Mean nearest-neighbour distance, Fermi velocity, density and minimum optical phonon frequency of crystals of space group Fd-3m

Below are 6 crystals of space group Fd-3m with their mean nearest-neighbour distance, Fermi velocity, density and minimum optical phonon frequency. We computed them with LDA, using SIESTA.

| crystal | mean nearest-neighbour distance (Å) | mean Fermi velocity (×10⁵ m/s) | density (g/cm³) | min. optical phonon at Γ (cm⁻¹) |
|---|---|---|---|---|
| AlAu | 2.78 | 8.2 | 11.261 | 81.49 |
| AlAg | 2.76 | 9.0 | 6.887 | 122.20 |
| LiCd | 2.80 | 10.6 | 5.856 | 139.77 |
| AlCu | 2.56 | 8.3 | 5.813 | 136.71 |
| LiZn | 2.56 | 10.6 | 4.660 | 181.28 |
| LiGa | 2.63 | 4.9 | 4.530 | 186.94 |

LiGa has the highest minimum optical phonon frequency, at 186.94 cm⁻¹. AlAu has the lowest minimum optical phonon frequency, at 81.49 cm⁻¹. Crystals with a higher minimum optical phonon frequency mostly have a lower density.

The trend fails for LiCd and AlCu. LiCd has the higher minimum optical phonon frequency of the two, 139.77 cm⁻¹ against 136.71 cm⁻¹. Still, its density is higher, at 5.856 g/cm³ against 5.813 g/cm³. The 3 crystals that contain lithium have a mean minimum optical phonon frequency of 169.33 cm⁻¹. For the others, the mean is 113.47 cm⁻¹. Replacing one element by the next in its group lowers the minimum optical phonon frequency each time (AlCu 136.71 cm⁻¹, AlAg 122.20 cm⁻¹, AlAu 81.49 cm⁻¹).